This table gives calculated mean nearest-neighbour distance, surface energy and minimum direct gap for 9 films with (010) faces. The method is PBEsol, and the program is VASP 6.6.1.

| crystal | crystal structure | film | mean nearest-neighbour distance (Å) | surface energy (J/m²) | minimum direct gap (eV) |
|---|---|---|---|---|---|
| LiInF4(010) | Pbcn | 5.9 Å | 1.92 | 0.41 | 4.68 |
| Al2GaInSb2P2(010) | Cm | 10.4 Å | 2.46 | 0.46 | 0.84 |
| In6Sb2AsP3(010) | Cm | 6.5 Å | 2.59 | 0.54 | 0.73 |
| In4SbAsP2(010) | Cm | 6.4 Å | 2.58 | 0.57 | 0.65 |
| TaVCdO6(010) | Cm | 3.7 Å | 1.82 | 0.69 | 2.67 |
| Li2PdO2(010) | Immm | 7.6 Å | 1.93 | 0.70 | 1.33 |
| ZrO2(010) | Pnma | 6.8 Å | 2.02 | 1.52 | 3.52 |
| GaInN2(010) | Cm | 15.1 Å | 1.97 | 1.57 | 0.78 |
| GaAlN2(010) | Cm | 6.3 Å | 1.84 | 2.12 | 2.32 |

As a rule, though not without exceptions, a larger mean nearest-neighbour distance goes with a smaller minimum direct gap in this table. Compare LiInF4(010) with TaVCdO6(010): a larger mean nearest-neighbour distance for LiInF4(010) (1.92 Å against 1.82 Å) comes with a larger minimum direct gap (4.68 eV against 2.67 eV). Of all entries, In6Sb2AsP3(010) shows the largest mean nearest-neighbour distance and TaVCdO6(010) the smallest mean nearest-neighbour distance.